The following table gathers 18 point defects in crystals that contain tungsten, together with their distance to the site's neighbours, density of states near the Fermi level and change in volume per atom as calculated at the PBEsol level in VASP 6.6.1.

```
crystal     crystal structure                                                               defect  mean distance to neighbours (Å)  DOS within 0.4 eV of the Fermi level (states/eV per atom)  change in volume (%)
Ta2WSi6                  C222                                                             16.7% Sn                           2.9060                                                       0.27                  7.29
Ag2Pt2WMo3                 Pm                                                             12.5% Mg                           2.7928                                                       0.80                  0.08
TaWSi3Ge                 Amm2                                           Sn-doped, cell of 36 atoms                           2.7614                                                       0.27                  1.76
Al5CuWMo               P4/mmm                                                               10% Ge                           2.7543                                                       0.25                  0.05
WMo2                CdI2 type                   16.7% Nb, +1.2% biaxial strain in the (0001) plane                           2.7466                                                       0.55                  0.27
W5Mo3                    C2/m                                                             16.7% Re                           2.7196                                                       0.56                 −0.36
W4Si5Ge3                 Amm2                                                               25% Mo                           2.6390                                                       0.17                 −0.12
WSi2                   I4/mmm                                           Mo-doped, cell of 27 atoms                           2.6075                                                       0.13                 −0.07
Ti4WC5                   R-3m                                                                20% P                           2.4912                                                       0.36                  9.27
TaWO4                    Cmmm                                                               25% Cl                           2.4758                                                       0.39                 15.23
WN                    WC type                    5.56% O, +0.8% biaxial strain in the (0001) plane                           2.3130                                                       0.45                  1.03
TaWMoN3                  P3m1                                           Nb-doped, cell of 24 atoms                           2.2093                                                       0.46                 −0.03
Ti2W2SiC3               P-3m1                                                             8.33% Nb                           2.2013                                                       0.40                  0.20
WMo3C4                  P-6m2                                            O-doped, cell of 24 atoms                           2.2010                                                       0.17                 −0.02
WC                    WC type  B-doped, −1.5% biaxial strain in the (0001) plane, cell of 36 atoms                           2.1965                                                       0.20                  0.28
ZrWN2                   P-6m2                                            B-doped, cell of 32 atoms                           2.1808                                                       0.37                  0.80
WSiC2                     R3m                                           Sb-doped, cell of 28 atoms                           2.1317                                                       0.43                  2.85
Ru3WO8                    R-3                                                              12.5% F                           2.0990                                                       0.56                  2.02
```

The distance to the site's neighbours is largest for Ta2WSi6 with 16.7% Sn, at 2.9060 Å, and smallest for Ru3WO8 with 12.5% F, at 2.0990 Å. If you compare the distance to the site's neighbours with the change in volume per atom, you will not find a consistent pattern in this table. Averaged over the 5 crystals that contain carbon, the distance to the site's neighbours comes to 2.2443 Å, compared with 2.5542 Å for the rest of the table.